Listed are 8 films that contain gallium with their surface energy and mean nearest-neighbour distance, as calculated with PET-OMat-S in UPET 0.3.1.

```
crystal            crystal structure    film  surface energy (J/m²)  mean nearest-neighbour distance (Å)
GaInAsN(11-20)                   R3m   7.2 Å                    0.0                                 2.18
GaInSb2(11-20)                   R3m   8.9 Å                    0.4                                 2.73
GaAlSb2(11-20)                  P3m1   4.4 Å                    0.4                                 2.64
Ga2In3As4P(11-20)                R3m   8.4 Å                    0.5                                 2.52
GaAlAs2(11-20)                  P3m1   4.0 Å                    0.5                                 2.42
Al2GaInP4(010)                    Cm   5.9 Å                    0.8                                 2.38
GaInO3(001)                     C2/m  11.8 Å                    1.3                                 1.92
HfGaCo(10-10)                  P-62m  17.9 Å                    2.0                                 2.54
```

GaInAsN(11-20) has the lowest surface energy (0.0 J/m²), and HfGaCo(10-10) the highest (2.0 J/m²). No consistent connection between mean nearest-neighbour distance and surface energy appears in the table. The mean nearest-neighbour distance of Ga2In3As4P(11-20) (2.52 Å) is close to that of HfGaCo(10-10) (2.54 Å), while the surface energy is 0.5 J/m² and 2.0 J/m² respectively. Averaged over the 3 crystals that contain arsenic, the surface energy is 0.3 J/m², compared with 1.0 J/m² for the rest.